This table lists the distance to the site's neighbours and change in volume per atom of 11 point defects in crystals that contain scandium. All values were calculated with PET-OMat-S in UPET.

| crystal | crystal structure | defect | mean distance to neighbours (Å) | change in volume (%) |
|---|---|---|---|---|
| ScNiSi | Pnma | 25% Hf | 2.9781 | -0.478 |
| ScZrGa2Ge2 | Amm2 | Mn-doped, cell of 36 atoms | 2.9218 | -1.058 |
| Sc5Co4Ni | P4/mmm | Ru-doped, cell of 40 atoms | 2.7275 | 0.453 |
| Sc2O3 | R-3c | 25% Pb | 2.4297 | 8.377 |
| Y3Sc4N7 | R3m | 14.3% C | 2.4295 | 1.662 |
| Sc2AlIn2N5 | R3m | 25% Sn | 2.3061 | 0.913 |
| Sc5In2N7 | C2/m | Mg-doped, cell of 28 atoms | 2.2905 | -0.324 |
| CuScO2 | P6_3/mmc | Y-doped, cell of 32 atoms | 2.2415 | 2.362 |
| YSc2N3 | C2/m | Ti-doped, cell of 24 atoms | 2.2164 | -1.712 |
| ScAlN2 | P4/mmm | Ga-doped, +2% biaxial strain in the (001) plane, cell of 32 atoms | 2.1493 | -1.003 |
| Sc2Ge2O7 | C2/m | Ga-doped, cell of 33 atoms | 1.8496 | 0.284 |

The largest change in volume per atom here is that of Sc2O3 with 25% Pb, 8.377 %, and the smallest is that of Ti-doped YSc2N3, -1.712 %. Within this set, there is no clear link between change in volume per atom and distance to the site's neighbours. If you separate the 3 crystals that contain oxygen from the others, their mean change in volume per atom is 3.674 %, against -0.193 % for the remainder.